For 10 crystals that contain gallium I calculated the band gaps with TPSS, using VASP. The results are in the table. Structure relaxation was done earlier, with PBEsol. Unlike the other columns, the mean atomic mass follows directly from the formula.

| crystal | structure | band gap (eV) | mean atomic mass (u) |
|---|---|---|---|
| AlGa2InO6 | Cm | 2.1 | 38 |
| Ga2GeTe4 | I-4m2 | 0.0 | 103 |
| Ga5SbAs2P2 | I-4m2 | 0.7 | 68 |
| GaCu2Ir | Heusler | 0.0 | 97 |
| GaAlN2 | P-4m2 | 2.8 | 31 |
| Al2GaAsP2 | Imm2 | 1.5 | 43 |
| Sc6Al3Ga2BN12 | P31m | 2.3 | 28 |
| ScAl2GaN4 | R3m | 1.4 | 28 |
| ScGaN2 | C2/m | 1.2 | 36 |
| Ga4In4Sb5As3 | Pmm2 | 0.0 | 98 |

As a rule in this table, a larger band gap goes together with a lower mean atomic mass. An exception is AlGa2InO6: its band gap is larger than that of ScAl2GaN4 (2.1 eV against 1.4 eV), yet its mean atomic mass is higher (38 u against 28 u). I split the table: the 5 crystals that contain aluminium average 2.0 eV in band gap, the remaining ones 0.4 eV.